**Crystals that contain oxygen, calculated band gap, maximum zone-centre phonon frequency without LO shift and volume per atom**

Below are band gap, maximum zone-centre phonon frequency without LO shift and volume per atom of 14 crystals that contain oxygen. All values come from r2SCAN calculations in the unnamed plane-wave code.

```
crystal            band gap (eV)  max. phonon at Γ, no LO shift (cm⁻¹)  volume per atom (Å³)
LiAlO2 (I4_1/amd)            7.1                                654.03                  7.76
YAlO3 (R-3c)                 5.7                                779.86                 10.09
Lu2O3 (R-3c)                 4.6                                614.76                 13.59
Ca2MgO3 (P-3m1)              4.6                                570.94                 12.25
LuNbO4 (C2/m)                3.8                                859.49                 14.78
BaZrAl2O6 (R32)              3.6                                761.65                 10.85
TiZnO3 (Pna2_1)              3.2                                777.08                  9.98
BaMgSO (Cmcm)                3.0                                670.74                 20.46
InHO2 (Pmn2_1)               2.5                               2665.43                 10.04
KLaSn2O6 (P4/mmm)            2.3                                759.65                 13.38
Mg2ZnCdO4 (P3m1)             1.5                                640.94                 12.86
Fe3PO7 (R3m)                 1.3                               1057.43                 11.75
SrMoTeO6 (P312)              1.2                                703.42                 14.79
Mn2ZnO6 (P-31m)              0.0                                653.33                  9.63
```

No clear link between the volume per atom and the maximum zone-centre phonon frequency without LO shift appears here. The volume per atom of TiZnO3 (9.98 Å³) is close to that of InHO2 (10.04 Å³), yet their maximum zone-centre phonon frequency without LO shift differs clearly, 777.08 cm⁻¹ against 2665.43 cm⁻¹.